Point defects in crystals that contain gold: calculated density of states near the Fermi level and change in volume per atom

Calculated values of density of states near the Fermi level and change in volume per atom are reported here for 6 point defects in crystals that contain gold. They were obtained with GPAW 26.7.0 at the LDA level.

| crystal | crystal structure | defect | DOS within 0.4 eV of the Fermi level (states/eV per atom) | change in volume (%) |
|---|---|---|---|---|
| AuSn | NiAs type | 25% Pd | 0.340 | -4.0 |
| AgAu2Sn | P-6m2 | Bi-doped, cell of 32 atoms | 0.441 | 0.6 |
| Ti3Au | Pm-3n | 16.7% Hf | 1.043 | 4.0 |
| Hf2Al3Au | R-3m | 25% Zr | 0.642 | 0.5 |
| AgAuPd4Sn4 | Pm | 12.5% Sb | 0.310 | 0.4 |
| Cu2AuBi3 | P-3m1 | 25% Li | 0.430 | 0.8 |

- The values of change in volume per atom span the interval between -4.0 %, for AuSn with 25% Pd, and 4.0 %, for Ti3Au with 16.7% Hf.
- On the whole, the density of states near the Fermi level tends to be higher where the change in volume per atom is larger.
- Cu2AuBi3 with 25% Li and Hf2Al3Au with 25% Zr provide a counterexample. The change in volume per atom of Cu2AuBi3 with 25% Li is larger (0.8 % against 0.5 %), but the density of states near the Fermi level of Cu2AuBi3 with 25% Li is lower (0.430 states/eV per atom against 0.642 states/eV per atom).
- The mean change in volume per atom is -1.0 % for the 3 crystals that contain tin and 1.8 % for those that do not.